## Films that contain indium: electron affinity, band gap and ionisation energy

For 10 films that contain indium, we calculate the electron affinity, band gap and ionisation energy with PBE+D3(BJ), running the calculations in CP2K 2026.2, and collect the results in the table below. We take the structures as relaxed with PBEsol and do not relax them again.

```
crystal            crystal structure    film  electron affinity (eV)  band gap (eV)  ionisation energy (eV)
AlGaInAs3(11-20)                P3m1   4.1 Å                     3.5          1.700                     5.2
AlInP2(010)                       Cm  10.0 Å                     3.9          1.636                     5.5
In2SbP(11-20)                    R3m   8.8 Å                     3.9          0.960                     4.8
Ga3In2As4P(100)                I-4m2   8.2 Å                     3.9          1.006                     4.9
Al2GaInN4(010)                    Cm   8.1 Å                     4.0          1.491                     5.5
GaIn2N3(11-20)                  P3m1   3.4 Å                     4.1          1.361                     5.5
AlInO3(100)                     C2/m  12.6 Å                     4.2          2.542                     6.7
Al2GaInO6(10-10)               P-3m1  11.0 Å                     4.3          1.669                     6.0
In2AsN(11-20)                   P3m1   7.7 Å                     4.5          0.394                     4.9
Ga4InSbAs4(11-20)                R3m   6.2 Å                     4.5          0.208                     4.7
```

Between Ga4InSbAs4(11-20), at 4.7 eV, and AlInO3(100), at 6.7 eV, lie the ionisation energies of all the other crystals. Crystals with a higher ionisation energy mostly have a larger band gap as well. With an ionisation energy of 5.5 eV, AlInP2(010) outranks AlGaInAs3(11-20) at 5.2 eV. Its band gap, however, comes out smaller: 1.636 eV for AlInP2(010) against 1.700 eV for AlGaInAs3(11-20). Among the crystals, 5 contain aluminium. Their mean ionisation energy is 5.8 eV, against 5.0 eV for all the others.